For 18 crystals that contain mercury, the mean nearest-neighbour distance and formation energy were calculated with SevenNet-0 in SevenNet and are given in the table. No calculation lies behind the mean atomic mass. The formula fixes it.

<table>
<tr><th>crystal</th><th>mean nearest-neighbour distance (Å)</th><th>formation energy (eV/atom)</th><th>mean atomic mass (u)</th></tr>
<tr><td>Hg3Pb3Te5S (Pmmm)</td><td>3.0839</td><td>−0.1787</td><td>158</td></tr>
<tr><td>Hg2BiI (P3m1)</td><td>2.9467</td><td>−0.0742</td><td>184</td></tr>
<tr><td>HgSnPb2S4 (P2/m)</td><td>2.8506</td><td>−0.3458</td><td>108</td></tr>
<tr><td>ZnHg2PbTe4 (Pmm2)</td><td>2.8160</td><td>−0.2897</td><td>148</td></tr>
<tr><td>Hg5Te3Se2 (Cm)</td><td>2.7774</td><td>−0.1926</td><td>154</td></tr>
<tr><td>Mg2Hg2Te3Se (Pmm2)</td><td>2.7561</td><td>−0.5601</td><td>114</td></tr>
<tr><td>HgZnTe2 (I-42d)</td><td>2.7331</td><td>−0.3354</td><td>130</td></tr>
<tr><td>Ag2HgSiTe4 (I-42m)</td><td>2.6666</td><td>−0.1272</td><td>119</td></tr>
<tr><td>Cs2HgPdCl6 (I4/mmm)</td><td>2.6396</td><td>−1.2496</td><td>79</td></tr>
<tr><td>Cu2HgSiTe4 (I-42m)</td><td>2.6174</td><td>−0.1398</td><td>108</td></tr>
<tr><td>ZnHg2S3 (P3m1)</td><td>2.4729</td><td>−0.3237</td><td>94</td></tr>
<tr><td>Mn5HgSe2S4 (P3m1)</td><td>2.4668</td><td>−0.4072</td><td>63</td></tr>
<tr><td>Zn3HgS4 (P3m1)</td><td>2.3792</td><td>−0.6109</td><td>66</td></tr>
<tr><td>ZnHgF4 (I4_1/amd)</td><td>2.2630</td><td>−1.7282</td><td>57</td></tr>
<tr><td>HgPdO2 (Pmna)</td><td>2.1075</td><td>−0.3797</td><td>85</td></tr>
<tr><td>ZnHgO2 (P-4m2)</td><td>2.0845</td><td>−0.8152</td><td>74</td></tr>
<tr><td>Zn5HgO6 (P3m1)</td><td>2.0206</td><td>−1.2322</td><td>52</td></tr>
<tr><td>Ba3Mg2HgB3O9F3 (R3)</td><td>1.7673</td><td>−2.7294</td><td>43</td></tr>
</table>

Where the formation energy is higher, the mean atomic mass is mostly higher too. Cu2HgSiTe4 goes against this: its formation energy is higher than that of HgZnTe2 (−0.1398 eV/atom against −0.3354 eV/atom), yet its mean atomic mass is lower (108 u against 130 u).

Ag2HgSiTe4 has a higher formation energy than Hg5Te3Se2 (−0.1272 eV/atom against −0.1926 eV/atom), yet a lower mean atomic mass (119 u against 154 u). This pair is a further exception. The 4 crystals that contain oxygen have a mean formation energy of −1.2891 eV/atom, the others one of −0.4688 eV/atom.